# Ionisation energy, electron affinity and band gap across a set of sheets that contain selenium

For 13 sheets that contain selenium the table gives ionisation energy, electron affinity and band gap. The numbers were calculated with optB88-vdW, run in VASP. The crystal structures were relaxed beforehand with PBE+D3(BJ), a different method from the one used here.

| crystal | form | ionisation energy (eV) | electron affinity (eV) | band gap (eV) |
|---|---|---|---|---|
| WMoSe4 | single layer | 5.5 | 3.94 | 1.5 |
| PtSe2 | single layer | 5.9 | 4.61 | 1.3 |
| WSe2 | 5 layers | 5.1 | 4.11 | 1.0 |
| Bi2Se3 | single layer | 6.2 | 5.22 | 1.0 |
| WSeS | 4 layers | 4.7 | 3.87 | 0.8 |
| InSe | 3 layers | 5.7 | 4.98 | 0.7 |
| SnSeS | 5 layers | 6.3 | 5.60 | 0.7 |
| Sb2Se3 | single layer | 5.7 | 5.03 | 0.6 |
| InBiSe3 | single layer | 5.9 | 5.32 | 0.6 |
| PtSnSe4 | 2 layers | 5.6 | 5.06 | 0.5 |
| Ta2GaBiSe8 | single layer | 5.9 | 5.43 | 0.4 |
| ZrHfSe4 | 2 layers | 5.7 | 5.37 | 0.3 |
| HfSn2Se6 | 2 layers | 6.1 | 5.80 | 0.2 |

Sort by ionisation energy and the electron affinity mostly climbs along, though a few crystals step out of line. Take PtSe2 and PtSnSe4: the ionisation energy is higher for PtSe2 (5.9 eV against 5.6 eV), but the electron affinity is smaller (4.61 eV against 5.06 eV).